The Fermi velocity and density of states near the Fermi level tabulated here were calculated for 6 crystals with the fluorite structure. The calculations used TPSS and were run in Quantum ESPRESSO. Prior to these calculations, all structures had been relaxed using r2SCAN. The column for mean atomic mass follows from each formula alone and is independent of the calculations.

```
crystal  mean atomic mass (u)  mean Fermi velocity (×10⁵ m/s)  DOS within 0.2 eV of the Fermi level (states/eV per atom)
ScH2                    15.66                            5.75                                                        0.2
TiH2                    16.63                            1.96                                                        0.6
YH2                     30.31                            6.50                                                        0.2
CaSi2                   32.08                            5.71                                                        0.4
LaH2                    46.98                            5.32                                                        0.3
WSi2                    80.00                            5.00                                                        0.7
```

There is a general tendency for the density of states near the Fermi level to be lower where the Fermi velocity is higher, although the pattern is not strict. One departure from the trend involves CaSi2 and LaH2. The Fermi velocity is 5.71 ×10⁵ m/s for CaSi2 and 5.32 ×10⁵ m/s for LaH2, whereas the density of states near the Fermi level is 0.4 states/eV per atom and 0.3 states/eV per atom respectively, so the density of states near the Fermi level of CaSi2 is higher despite its higher Fermi velocity. Descending one group of the periodic table, as in the series ScH2 5.75 ×10⁵ m/s, YH2 6.50 ×10⁵ m/s, LaH2 5.32 ×10⁵ m/s, the Fermi velocity changes direction along the way.